The table holds ionisation energy and band gap for 7 films with (11-20) faces. The values come from PBEsol calculations run in Quantum ESPRESSO 7.5.

```json
[
  {"crystal": "Y2ScAlO6(11-20)", "crystal structure": "P-6m2", "film": "3.5 Å", "ionisation energy (eV)": 5.9, "band gap (eV)": 3.61},
  {"crystal": "LiYS2(11-20)", "crystal structure": "R-3m", "film": "3.9 Å", "ionisation energy (eV)": 5.7, "band gap (eV)": 3.02},
  {"crystal": "CdPbSeS(11-20)", "crystal structure": "R3m", "film": "6.1 Å", "ionisation energy (eV)": 5.2, "band gap (eV)": 2.00},
  {"crystal": "InGaZnO4(11-20)", "crystal structure": "R3m", "film": "8.3 Å", "ionisation energy (eV)": 6.1, "band gap (eV)": 1.40},
  {"crystal": "GaInSbAs(11-20)", "crystal structure": "P3m1", "film": "6.5 Å", "ionisation energy (eV)": 5.0, "band gap (eV)": 0.66},
  {"crystal": "GaAlSb2(11-20)", "crystal structure": "R3m", "film": "8.7 Å", "ionisation energy (eV)": 4.7, "band gap (eV)": 0.60},
  {"crystal": "AlGaAsN(11-20)", "crystal structure": "R3m", "film": "5.4 Å", "ionisation energy (eV)": 5.0, "band gap (eV)": 0.30}
]
```

The highest ionisation energy in the table belongs to InGaZnO4(11-20) (6.1 eV), the lowest to GaAlSb2(11-20) (4.7 eV). As a rule, a larger band gap goes with a higher ionisation energy, though not in every case. LiYS2(11-20) goes against this: its band gap is larger than that of InGaZnO4(11-20) (3.02 eV against 1.40 eV), yet its ionisation energy is lower (5.7 eV against 6.1 eV).